Listed below are 16 crystals that contain ruthenium with their basal-plane product of resistivity and mean free path, electron–phonon coupling constant, electron mean free path at 300 K and Fermi velocity, all calculated in the unnamed code with PBEsol.

| crystal | basal-plane product of resistivity and mean free path (×10⁻¹⁶ Ω m²) | electron–phonon coupling λ | electron mean free path at 300 K (nm) | mean Fermi velocity (×10⁵ m/s) |
|---|---|---|---|---|
| NbRuGe (P-6m2) | 14.720 | 0.60 | 4.7 | 5.70 |
| AlRu (NiAs type) | 11.558 | 0.38 | 9.7 | 5.75 |
| HfRu2Ge (P4/mmm) | 20.804 | 0.35 | 15.7 | 2.68 |
| TiGaRu2 (P4/mmm) | 11.518 | 0.31 | 8.5 | 3.95 |
| RhRu (WC type) | 4.699 | 0.47 | 6.0 | 4.66 |
| AgRu3 (I4/mmm) | 4.558 | 0.84 | 2.7 | 3.70 |
| NbIrRu2 (P4/mmm) | 5.738 | 0.55 | 7.1 | 4.84 |
| RuMoGe (P-6m2) | 12.673 | 0.28 | 10.8 | 5.24 |
| TaRhRu2 (P4/mmm) | 5.788 | 0.53 | 7.1 | 4.72 |
| Al2Ru (P4/mmm) | 9.261 | 0.30 | 14.2 | 8.18 |
| PtRhRu2 (P4mm) | 3.937 | 0.59 | 5.5 | 4.91 |
| IrRu (P-3m1) | 4.910 | 0.42 | 7.2 | 5.40 |
| AlRu (WC type) | 11.742 | 0.34 | 11.6 | 6.03 |
| TiRu2Ge (P4/mmm) | 17.808 | 0.29 | 11.4 | 3.34 |
| NiRhRu2 (P3m1) | 5.405 | 0.45 | 5.3 | 3.41 |
| TaRuGe (P-6m2) | 13.762 | 0.65 | 4.5 | 5.88 |

Of the crystals listed, Al2Ru has the highest Fermi velocity, at 8.18 ×10⁵ m/s, and HfRu2Ge the lowest, at 2.68 ×10⁵ m/s. The Fermi velocity and the electron mean free path at 300 K vary here without a clear connection. Averaged over the 3 crystals that contain aluminium, the Fermi velocity is 6.65 ×10⁵ m/s, against 4.49 ×10⁵ m/s for the rest.